### Crystals that contain sodium: band gap, Young's modulus and Poisson's ratio

Below are the band gap, Young's modulus and Poisson's ratio of 11 crystals that contain sodium. Each value comes from a PBEsol calculation carried out in GPAW.

| crystal | structure | band gap (eV) | Young's modulus (GPa) | Poisson's ratio |
|---|---|---|---|---|
| NaH | rock salt | 3.619 | 48.8 | 0.172 |
| NaAlGe | half-Heusler | 0.235 | 81.7 | 0.217 |
| NaSnP | P6_3mc | 0.569 | 50.5 | 0.247 |
| NaSnN | P6_3mc | 1.057 | 85.7 | 0.250 |
| Na7LiSe4 | P-43m | 2.101 | 37.6 | 0.264 |
| Cs2NaInF6 | Fm-3m | 5.557 | 51.3 | 0.281 |
| CsNa2Sb | Heusler | 0.714 | 24.7 | 0.285 |
| KNa | CsCl type | 0.000 | 5.8 | 0.320 |
| NaTl3 | Cu3Au type | 0.000 | 23.9 | 0.364 |
| Na3PS4 | I-43m | 2.123 | 17.9 | 0.387 |
| Rb3KNa4Te4 | P-43m | 1.939 | 5.6 | 0.440 |

On the whole, the Poisson's ratio is lower where the Young's modulus is higher, although the rule is not strict. Not every pair fits, however. Compared with NaH, NaSnN has the higher Young's modulus, 85.7 GPa against 48.8 GPa, and still its Poisson's ratio of 0.250 is higher than the 0.172 of NaH. Among these crystals, Rb3KNa4Te4 has the lowest Young's modulus, 5.6 GPa, and NaSnN the highest, 85.7 GPa.

The band gaps here come from PBEsol, which usually places them below the measured ones.